**Table of volume per atom and density for crystals that contain phosphorus**

With PET-OMAD-S in UPET 0.3.1, the volume per atom and density were calculated for 9 crystals that contain phosphorus, and the table collects the results. The mean atomic mass comes from the formula, not from the calculations.

```
crystal       structure  volume per atom (Å³)  density (g/cm³)  mean atomic mass (u)
AlP                R-3m                  21.0             2.29                  29.0
LiAlPI              R3m                  25.3             3.14                  47.9
Ca2LaPC            P4mm                  24.5             3.55                  52.4
Y2PN               R-3m                  17.8             5.19                  55.7
B6Sb5P             P31m                  16.5             5.90                  58.7
Al4Ga2Sb4AsP       P3m1                  26.3             4.43                  70.0
In2B2Sb3P          P3m1                  23.1             5.83                  80.9
WP2                C2/m                  14.5             9.40                  81.9
YPbPS            P4/mmm                  23.6             6.31                  89.8
```

The density ranges from 2.29 g/cm³ for AlP to 9.40 g/cm³ for WP2. Where the density is higher, the mean atomic mass is mostly higher too.

The tendency does not hold for Y2PN and Al4Ga2Sb4AsP: the density of Y2PN is higher (5.19 g/cm³ against 4.43 g/cm³), but its mean atomic mass, 55.7 u, is lower than that of Al4Ga2Sb4AsP, 70.0 u. With a volume per atom of 26.3 Å³ against 17.8 Å³, the atoms of Al4Ga2Sb4AsP occupy more room than those of Y2PN, and this more than offsets their greater mass, making Al4Ga2Sb4AsP the less dense crystal. For the 3 crystals that contain aluminium, the density averages 3.29 g/cm³. The remaining crystals average 6.03 g/cm³.